For 19 crystals that contain strontium, the shear modulus, Grüneisen parameter and minimum optical phonon frequency were calculated with PET-OMAD-S, using UPET, and are collected in the table that follows.

| crystal | shear modulus (GPa) | Grüneisen parameter at 300 K | min. optical phonon at Γ (cm⁻¹) |
|---|---|---|---|
| SrCo2Si2 (I4/mmm) | 70 | 1.10 | 163.3 |
| SrSi2 (I4_1/amd) | 38 | 1.96 | 119.7 |
| SrSb2O6 (P-31m) | 45 | 0.62 | 119.2 |
| SrMg2As2 (P-3m1) | 35 | 1.39 | 108.3 |
| SrSi (Cmcm) | 28 | 1.48 | 103.8 |
| SrGa2H2 (P-3m1) | 37 | 1.40 | 101.1 |
| SrMoO4 (I4_1/a) | 32 | 1.16 | 90.1 |
| NaSrP (P-62m) | 28 | 1.35 | 89.2 |
| SrAs (P-62m) | 23 | 1.43 | 85.8 |
| SrPd (Cmcm) | 20 | 1.20 | 81.7 |
| SrH2 (Pnma) | 25 | 1.28 | 78.4 |
| SrBi3 (Cu3Au type) | 18 | 2.47 | 62.2 |
| SrCd2As2 (P-3m1) | 28 | 1.40 | 61.0 |
| Sr2Ge (Pnma) | 21 | 1.18 | 58.1 |
| SrAg2Ge2 (I4/mmm) | 33 | 2.24 | 50.6 |
| Sr2Bi (I4/mmm) | 20 | 1.14 | 47.2 |
| SrWS4 (I4_1/a) | 13 | 1.15 | 39.9 |
| SrCd2Ge2 (I4/mmm) | 17 | 1.79 | 38.5 |
| SrPb (Cmcm) | 16 | 1.53 | 35.5 |

Among these crystals, SrBi3 has the largest Grüneisen parameter and SrSb2O6 the smallest. In this table, the Grüneisen parameter and the minimum optical phonon frequency show no clear relation to each other.